Computed lattice parameter c, elastic constant C13 and shear modulus for crystals with the hcp structure

The table below gives calculated values of the lattice parameter c, elastic constant C13 and shear modulus for 7 crystals with the hcp structure. All calculations used MEAM as implemented in LAMMPS.

| crystal | c (Å) | C13 (GPa) | shear modulus (GPa) |
|---|---|---|---|
| Pt | 4.5634 | 230.16 | 75 |
| Y | 5.7618 | 28.27 | 23 |
| Pd | 4.5300 | 139.80 | 53 |
| Mg | 5.1971 | 21.24 | 19 |
| Co | 4.0757 | 122.82 | 84 |
| Al | 4.7951 | 49.89 | 32 |
| Li | 5.0824 | 6.34 | 5 |

Across the table, shear modulus and elastic constant C13 broadly rise together. One departure from this trend involves Co and Pt: although the shear modulus of Co is higher (84 GPa versus 75 GPa), its elastic constant C13, 122.82 GPa, is lower than that of Pt, 230.16 GPa. The shear modulus ranges from 5 GPa for Li to 84 GPa for Co.